In this round I calculated mean nearest-neighbour distance, band gap, density and lattice parameter c for 9 crystals with the wurtzite structure using SIESTA with LDA, and I list the values here.

| crystal | mean nearest-neighbour distance (Å) | band gap (eV) | density (g/cm³) | c (Å) |
|---|---|---|---|---|
| WN | 1.9815 | 0.00 | 14.4 | 6.38 |
| HgSe | 2.6542 | 0.00 | 8.0 | 7.06 |
| HgS | 2.4974 | 0.00 | 8.0 | 6.52 |
| HgTe | 2.8165 | 0.00 | 7.9 | 7.51 |
| SnC | 2.1707 | 1.26 | 6.9 | 5.81 |
| SnO | 2.2424 | 0.96 | 5.8 | 5.30 |
| AgBr | 2.6257 | 1.02 | 5.6 | 6.96 |
| BeSe | 2.2022 | 3.73 | 4.4 | 5.92 |
| BS | 1.8993 | 0.00 | 3.1 | 4.52 |

- I see a general tendency for a larger lattice parameter c to go with a larger mean nearest-neighbour distance.
- The trend fails for WN and SnO. WN leads in lattice parameter c, 6.38 Å to 5.30 Å, and yet its mean nearest-neighbour distance of 1.9815 Å is smaller than the 2.2424 Å of SnO.
- The 3 crystals that contain mercury have a mean lattice parameter c of 7.03 Å, while the others average 5.81 Å.

As is usual for LDA, the calculated band gaps are likely smaller than measured ones.